**Films with (110) faces compared by density of states near the Fermi level and work function**

The values below are calculated with PBEsol in SIESTA 5.4.2 and cover the density of states near the Fermi level and work function of 15 films with (110) faces. The calculations start from structures relaxed with PBE.

```json
[
  {"crystal": "NbW6(110)", "crystal structure": "C2/m", "film": "4.4 Å", "DOS within 0.2 eV of the Fermi level (states/eV per atom)": 1.06, "work function (eV)": 4.3},
  {"crystal": "VNiPd(110)", "crystal structure": "Imm2", "film": "6.5 Å", "DOS within 0.2 eV of the Fermi level (states/eV per atom)": 1.01, "work function (eV)": 4.7},
  {"crystal": "TaNbC2(110)", "crystal structure": "P4/mmm", "film": "6.7 Å", "DOS within 0.2 eV of the Fermi level (states/eV per atom)": 0.40, "work function (eV)": 3.5},
  {"crystal": "LuInAu2(110)", "crystal structure": "Heusler", "film": "4.9 Å", "DOS within 0.2 eV of the Fermi level (states/eV per atom)": 0.59, "work function (eV)": 4.0},
  {"crystal": "MgPtSb(110)", "crystal structure": "half-Heusler", "film": "4.5 Å", "DOS within 0.2 eV of the Fermi level (states/eV per atom)": 0.59, "work function (eV)": 4.0},
  {"crystal": "MnGaFePt(110)", "crystal structure": "F-43m", "film": "8.5 Å", "DOS within 0.2 eV of the Fermi level (states/eV per atom)": 1.10, "work function (eV)": 4.6},
  {"crystal": "Ti3NbN4(110)", "crystal structure": "P4/mmm", "film": "8.6 Å", "DOS within 0.2 eV of the Fermi level (states/eV per atom)": 0.45, "work function (eV)": 2.9},
  {"crystal": "Co2PdPt(110)", "crystal structure": "Pmmm", "film": "4.4 Å", "DOS within 0.2 eV of the Fermi level (states/eV per atom)": 1.38, "work function (eV)": 5.1},
  {"crystal": "HfTiSi2Ge2(110)", "crystal structure": "F222", "film": "4.4 Å", "DOS within 0.2 eV of the Fermi level (states/eV per atom)": 0.57, "work function (eV)": 4.3},
  {"crystal": "In4Au(110)", "crystal structure": "Ccce", "film": "5.7 Å", "DOS within 0.2 eV of the Fermi level (states/eV per atom)": 0.57, "work function (eV)": 4.0},
  {"crystal": "Nb6C5(110)", "crystal structure": "C2/m", "film": "9.1 Å", "DOS within 0.2 eV of the Fermi level (states/eV per atom)": 0.51, "work function (eV)": 2.8},
  {"crystal": "WMoSi2Ge2(110)", "crystal structure": "P4mm", "film": "7.0 Å", "DOS within 0.2 eV of the Fermi level (states/eV per atom)": 0.71, "work function (eV)": 4.3},
  {"crystal": "ZrHf2Si6(110)", "crystal structure": "–", "film": "11 Å, Zr at the surface", "DOS within 0.2 eV of the Fermi level (states/eV per atom)": 0.36, "work function (eV)": 2.9},
  {"crystal": "TiAlCu2(110)", "crystal structure": "P4mm", "film": "4.1 Å", "DOS within 0.2 eV of the Fermi level (states/eV per atom)": 0.84, "work function (eV)": 4.1},
  {"crystal": "WSi2(110)", "crystal structure": "I4/mmm", "film": "6.9 Å", "DOS within 0.2 eV of the Fermi level (states/eV per atom)": 0.69, "work function (eV)": 4.3}
]
```

A higher density of states near the Fermi level largely goes together with a larger work function, though not for every pair of crystals. Compared with HfTiSi2Ge2(110), TiAlCu2(110) has a higher density of states near the Fermi level (0.84 states/eV per atom against 0.57 states/eV per atom) but a smaller work function (4.1 eV against 4.3 eV), contrary to the trend. Averaged over the 3 crystals that contain platinum, the density of states near the Fermi level is 1.02 states/eV per atom, compared with 0.65 states/eV per atom for the rest.